## Calculated band gap and lattice parameter c for crystals of space group R-3m that contain sulfur

What follows is a table of band gap and lattice parameter c for 7 crystals of space group R-3m that contain sulfur, all of it calculated with RPBE in SIESTA 5.4.2.

```
crystal     band gap (eV)   c (Å)
Ni3Pb2S2            0.000  14.174
Mg2AlIn3S8          1.720  18.736
Pb2SeS              0.728  21.483
Ni3Sn2S2            0.000  13.469
ZrSn3S8             0.659  18.404
Mg2Al3InS8          1.846  18.522
Ni3SnPbS2           0.000  14.478
```

The largest lattice parameter c in the table belongs to Pb2SeS, at 21.483 Å, and the smallest to Ni3Sn2S2, at 13.469 Å. The lattice parameter c and the band gap largely move in step: the larger the one, the larger the other, as a rule. The rule does not hold for Pb2SeS compared with Mg2Al3InS8. Its lattice parameter c is larger (21.483 Å versus 18.522 Å), but its band gap is smaller (0.728 eV versus 1.846 eV). For ZrSn3S8 and Mg2Al3InS8, the lattice parameters c of 18.404 Å and 18.522 Å are practically the same, while the band gaps of 0.659 eV and 1.846 eV differ clearly. Averaging the lattice parameter c gives 14.040 Å for the 3 crystals that contain nickel and 19.286 Å for all the others.